This table gives computed density and mean nearest-neighbour distance for 11 crystals that contain selenium. The calculations used MS2 as implemented in GPAW. The mean atomic mass is not a computed result. It follows directly from the chemical formula.

```json
[
  {"crystal": "MgBeSe2 (P3m1)", "density (g/cm³)": 3.69, "mean nearest-neighbour distance (Å)": 2.3175, "mean atomic mass (u)": 47.81},
  {"crystal": "MgZnSe2 (P3m1)", "density (g/cm³)": 4.21, "mean nearest-neighbour distance (Å)": 2.4806, "mean atomic mass (u)": 61.91},
  {"crystal": "MgCd2SeS2 (P3m1)", "density (g/cm³)": 4.26, "mean nearest-neighbour distance (Å)": 2.5106, "mean atomic mass (u)": 65.37},
  {"crystal": "InCuSeS (Pmm2)", "density (g/cm³)": 5.28, "mean nearest-neighbour distance (Å)": 2.3881, "mean atomic mass (u)": 72.35},
  {"crystal": "InCuSe2 (P-4m2)", "density (g/cm³)": 5.74, "mean nearest-neighbour distance (Å)": 2.4628, "mean atomic mass (u)": 84.08},
  {"crystal": "Sn3TeSeS (P3m1)", "density (g/cm³)": 6.10, "mean nearest-neighbour distance (Å)": 2.9325, "mean atomic mass (u)": 99.13},
  {"crystal": "Sn2Pb2TeSe2S (P4/mmm)", "density (g/cm³)": 7.13, "mean nearest-neighbour distance (Å)": 2.9742, "mean atomic mass (u)": 121.18},
  {"crystal": "Pb2SeS (P4/mmm)", "density (g/cm³)": 7.94, "mean nearest-neighbour distance (Å)": 3.0161, "mean atomic mass (u)": 131.36},
  {"crystal": "Pb2SeS (Pmn2_1)", "density (g/cm³)": 7.93, "mean nearest-neighbour distance (Å)": 2.9721, "mean atomic mass (u)": 131.36},
  {"crystal": "Hg4TeSeS2 (Cm)", "density (g/cm³)": 7.71, "mean nearest-neighbour distance (Å)": 2.6179, "mean atomic mass (u)": 134.13},
  {"crystal": "HgSe (rock salt)", "density (g/cm³)": 10.06, "mean nearest-neighbour distance (Å)": 2.8471, "mean atomic mass (u)": 139.78}
]
```

The density reaches its maximum of 10.06 g/cm³ for HgSe. Its minimum, 3.69 g/cm³, belongs to MgBeSe2. A higher density usually goes with a higher mean atomic mass in this set. Compare Pb2SeS (P4/mmm) with Hg4TeSeS2. The density is higher for Pb2SeS (P4/mmm) (7.94 g/cm³ against 7.71 g/cm³). The mean atomic mass is lower for Pb2SeS (P4/mmm) (131.36 u against 134.13 u). Averaged over the 3 crystals that contain magnesium, the density is 4.05 g/cm³. The other crystals give a mean of 7.24 g/cm³.